We calculated surface energy and mean nearest-neighbour distance for 9 films with (010) faces. The method was PBE, and the program was CP2K 2026.2.

| crystal | crystal structure | film | surface energy (J/m²) | mean nearest-neighbour distance (Å) |
|---|---|---|---|---|
| SnSiO4(010) | Cmmm | 9.7 Å | 1.184 | 1.8682 |
| WP2(010) | Cmc2_1 | 16.6 Å | 1.432 | 2.2877 |
| Sc4InN5(010) | Immm | 4.6 Å | 1.004 | 2.1717 |
| Pd2Ir(010) | Cmmm | 11.6 Å | 2.437 | 2.7068 |
| TiMo(010) | Cmmm | 7.0 Å | 2.188 | 2.6827 |
| TiSi2(010) | Immm | 5.1 Å | 1.872 | 2.5926 |
| ZrHfO4(010) | Cmmm | 3.5 Å | 1.851 | 2.0554 |
| Cu2GeSe3(010) | Imm2 | 11.9 Å | 0.244 | 2.3916 |
| TaW(010) | Cmmm | 6.9 Å | 2.936 | 2.7518 |

As a tendency, a higher surface energy goes with a larger mean nearest-neighbour distance. ZrHfO4(010) and Cu2GeSe3(010) go against the tendency. The surface energy is higher for ZrHfO4(010), at 1.851 J/m² against 0.244 J/m². Its mean nearest-neighbour distance is still smaller, at 2.0554 Å against 2.3916 Å. Of all entries, TaW(010) has the highest surface energy (2.936 J/m²). Cu2GeSe3(010) has the lowest (0.244 J/m²).